**Calculated ionisation energy, electron affinity and mean nearest-neighbour distance for sheets that contain tellurium**

The table holds the ionisation energy, electron affinity and mean nearest-neighbour distance of 10 sheets that contain tellurium. All values are my own calculations with PBE+D3(BJ), run in GPAW.

\begin{tabular}{lrrrr}
\hline
crystal & form & ionisation energy (eV) & electron affinity (eV) & mean nearest-neighbour distance (Å) \\
\hline
MoTe2 & turned 180°, Te over a hollow & 4.807 & 3.794 & 2.71 \\
Sb2Te3 & 3 layers & 4.535 & 4.266 & 3.02 \\
Bi5SbTe9 & 2 layers & 4.902 & 4.387 & 3.06 \\
BiSbTe2S & 2 layers & 4.913 & 4.419 & 2.93 \\
CuTe2Cl & 2 layers & 5.029 & 4.431 & 2.43 \\
Bi2Te3 & 3 layers & 4.885 & 4.433 & 3.10 \\
BiSbTeSe2 & parallel, Se over Sb & 5.325 & 4.637 & 2.90 \\
Sb2TeSe2 & parallel, Se over Te & 5.071 & 4.640 & 2.90 \\
CdMoTeO6 & single layer & 8.064 & 4.836 & 1.87 \\
InSbTe2Se & 2 layers & 5.207 & 4.909 & 2.92 \\
\hline
\end{tabular}

CdMoTeO6 has the highest ionisation energy in the table, 8.064 eV, and Sb2Te3 the lowest, 4.535 eV. Crystals with a higher ionisation energy mostly have a larger electron affinity as well, though not without exceptions. An exception I find is BiSbTe2S, whose ionisation energy (4.913 eV) is higher than that of Bi2Te3 (4.885 eV) while its electron affinity (4.419 eV) is smaller than that of Bi2Te3 (4.433 eV).